The calculations covered 17 point defects in crystals that contain sulfur. They were done in VASP with PBE+D3(BJ). The table records the maximum gap near the Fermi level, defect formation energy and maximum shift of a host atom for each.

<table>
<tr><th>crystal</th><th>crystal structure</th><th>defect</th><th>max. gap near the Fermi level (eV)</th><th>defect formation energy (eV)</th><th>max. shift of a host atom (Å)</th></tr>
<tr><td>HfSnSe3S</td><td>P3m1</td><td>Se-on-Sn antisite, cell of 24 atoms</td><td>0.247</td><td>1.8</td><td>0.0</td></tr>
<tr><td>W3MoSe6S2</td><td>P3m1</td><td>Mo-on-W antisite (site 3 of 3), cell of 36 atoms</td><td>0.606</td><td>-0.3</td><td>0.0</td></tr>
<tr><td>ZnIn2S4</td><td>R3m</td><td>Zn vacancy, cell of 27 atoms</td><td>0.263</td><td>3.9</td><td>0.2</td></tr>
<tr><td>Hf2Pt2SeS7</td><td>Cm</td><td>Hf interstitial, cell of 25 atoms</td><td>0.264</td><td>-2.1</td><td>1.8</td></tr>
<tr><td>WMoS4</td><td>R3m</td><td>Li interstitial, cell of 25 atoms</td><td>0.766</td><td>-0.6</td><td>0.1</td></tr>
<tr><td>W2MoSe2S4</td><td>Cm</td><td>S vacancy (site 1 of 4), cell of 26 atoms</td><td>0.553</td><td>3.3</td><td>0.1</td></tr>
<tr><td>Sb4Te5S</td><td>P1</td><td>S-on-Te antisite (site 4 of 5), cell of 30 atoms</td><td>0.315</td><td>-0.2</td><td>0.1</td></tr>
<tr><td>Mo4Se3S5</td><td>Pm</td><td>Se-on-S antisite (site 4 of 5), cell of 24 atoms</td><td>0.650</td><td>0.5</td><td>0.0</td></tr>
<tr><td>In4Se3S</td><td>P3m1</td><td>S-on-Se antisite (site 3 of 3), cell of 32 atoms</td><td>0.454</td><td>-0.2</td><td>0.0</td></tr>
<tr><td>ZrHf2Se2S4</td><td>C2/m</td><td>Se vacancy, cell of 26 atoms</td><td>1.014</td><td>3.2</td><td>0.3</td></tr>
<tr><td>SbSI</td><td>Pnma</td><td>Sb vacancy, cell of 23 atoms</td><td>1.387</td><td>3.7</td><td>0.4</td></tr>
<tr><td>Mo2SeS3</td><td>P3m1</td><td>F interstitial, cell of 25 atoms</td><td>0.570</td><td>-0.4</td><td>0.2</td></tr>
<tr><td>Bi3SbTe5S</td><td>Cm</td><td>O interstitial, cell of 31 atoms</td><td>0.262</td><td>-0.7</td><td>0.5</td></tr>
<tr><td>MoSeS</td><td>P-6m2</td><td>Se-on-Mo antisite (next to 6 S), cell of 24 atoms</td><td>0.366</td><td>5.8</td><td>0.1</td></tr>
<tr><td>ZrS2</td><td>CdI2 type</td><td>Zr interstitial, cell of 28 atoms</td><td>0.289</td><td>2.8</td><td>0.2</td></tr>
<tr><td>Al4SeS3</td><td>P3m1</td><td>Al vacancy (site 3 of 4), cell of 31 atoms</td><td>0.856</td><td>3.0</td><td>1.3</td></tr>
<tr><td>HfPtSe2S2</td><td>Pm</td><td>Pt-on-Hf antisite, cell of 24 atoms</td><td>0.462</td><td>3.4</td><td>0.3</td></tr>
</table>

Defect formation energy and maximum gap near the Fermi level showed no clear relation in this table. Of all the crystals, the Sb vacancy in SbSI reached the largest maximum gap near the Fermi level: 1.387 eV. The Se-on-Sn antisite in HfSnSe3S had the smallest maximum gap near the Fermi level: 0.247 eV. The defects were neutral. Their energies were taken for atoms exchanged with the pure elements.